The table below covers 14 crystals of space group I-4m2. The volume per atom and density in it were calculated with SevenNet-0, using SevenNet. The mean atomic mass isn't something we calculated. It follows directly from the formula.

```
crystal     volume per atom (Å³)  mean atomic mass (u)  density (g/cm³)
SiGe2                       22.4                  57.8              4.3
TaSbO4                      15.5                  61.1              6.5
ZrHf2SiO8                   12.3                  50.4              6.8
VSbO4                       13.0                  39.4              5.0
In5Sb3As2                   33.7                 108.9              5.4
La3Ti2N3O4                  13.5                  51.5              6.3
ScTaSi2O8                   10.7                  34.2              5.3
GaGe                        19.1                  71.2              6.2
NbSbO4                      15.5                  46.4              5.0
NaAgPdH4                    11.3                  34.5              5.1
MgZn4O5                     12.4                  36.6              4.9
ZrTiSi2O8                   10.7                  26.9              4.2
Ga2In3P5                    24.0                  63.9              4.4
BaMnCoAs2                   20.6                  80.2              6.5
```

A crystal with a higher mean atomic mass here usually also has a larger volume per atom, though it isn't a strict rule. Not every crystal fits, though. ZrHf2SiO8 has a mean atomic mass of 50.4 u against 39.4 u for VSbO4, but its volume per atom, at 12.3 Å³, is smaller than the 13.0 Å³ of VSbO4. For the volume per atom, the 8 crystals that contain oxygen give a mean of 12.9 Å³, and all the others a mean of 21.9 Å³.